# Table of volume per atom and density for crystals that contain tellurium

Below are 13 crystals that contain tellurium with their volume per atom and density. The values come from calculations with MACE-MPA-0+D3(BJ), run in MACE. The mean atomic mass is not a calculated result. It follows from the formula.

```
crystal,structure,mean atomic mass (u),volume per atom (Å³),density (g/cm³)
HgPbTe2,R3m,166,36.23,7.6
Bi3SbTe6,Pm,151,33.35,7.5
Bi4Te3S3,R3m,131,29.56,7.4
ZnHgTeSe,R3m,118,28.86,6.8
Cd2TeSe,Cm,108,31.88,5.6
InAgTeS,P1,96,28.65,5.5
In6Te3Se2S,Cm,105,32.07,5.4
Zn4Te3S,P-43m,85,26.13,5.4
ZnBe3Te4,R3m,75,23.73,5.3
MgCd3Te2Se2,Pm,97,31.48,5.1
Ba2TeSe,P4/mmm,120,39.35,5.1
Zn2TeS,P-4m2,73,23.82,5.1
CrTeO6,Pm,34,14.76,3.9
```

In general, the higher the mean atomic mass, the larger the volume per atom. An exception is Bi4Te3S3. It has a higher mean atomic mass than In6Te3Se2S (131 u and 105 u), yet a smaller volume per atom (29.56 Å³ and 32.07 Å³). The table can be split by whether the crystals contain selenium. The 5 that do have a mean volume per atom of 32.73 Å³. The others have a mean of 27.03 Å³. The mean atomic mass of ZnHgTeSe (118 u) is close to that of Ba2TeSe (120 u). The volume per atom, though, is 28.86 Å³ for ZnHgTeSe and 39.35 Å³ for Ba2TeSe.